I computed Poisson's ratio, effective electron mass and Debye temperature for 7 crystals that contain sulfur with HISS, using the unnamed code. The results are in the table.

\begin{tabular}{lrrrr}
\hline
crystal & structure & Poisson's ratio & electron mass (mₑ) & elastic Debye temperature (K) \\
\hline
Al2Cu2SeS3 & C2 & 0.3024 & 0.32 & 383 \\
MgS & wurtzite & 0.3433 & 0.28 & 382 \\
Li2Al2SeS3 & C2 & 0.2878 & 0.40 & 381 \\
ZnS & wurtzite & 0.3015 & 0.21 & 371 \\
MgZnS2 & P3m1 & 0.3289 & 0.23 & 362 \\
Ga2CuAgTe2S2 & C2 & 0.3101 & 0.18 & 249 \\
Ga2CuAgTe2SeS & P1 & 0.3078 & 0.15 & 239 \\
\hline
\end{tabular}

The effective electron mass ranges from 0.15 mₑ for Ga2CuAgTe2SeS to 0.40 mₑ for Li2Al2SeS3. Crystals with a higher Debye temperature mostly have a larger effective electron mass too. Compare Al2Cu2SeS3 and Li2Al2SeS3. The Debye temperature of Al2Cu2SeS3 is higher (383 K against 381 K), but its effective electron mass, 0.32 mₑ, is smaller than that of Li2Al2SeS3, 0.40 mₑ. For MgS and Li2Al2SeS3 the Debye temperature is almost equal (382 K, 381 K). Their effective electron masses differ clearly, 0.28 mₑ and 0.40 mₑ.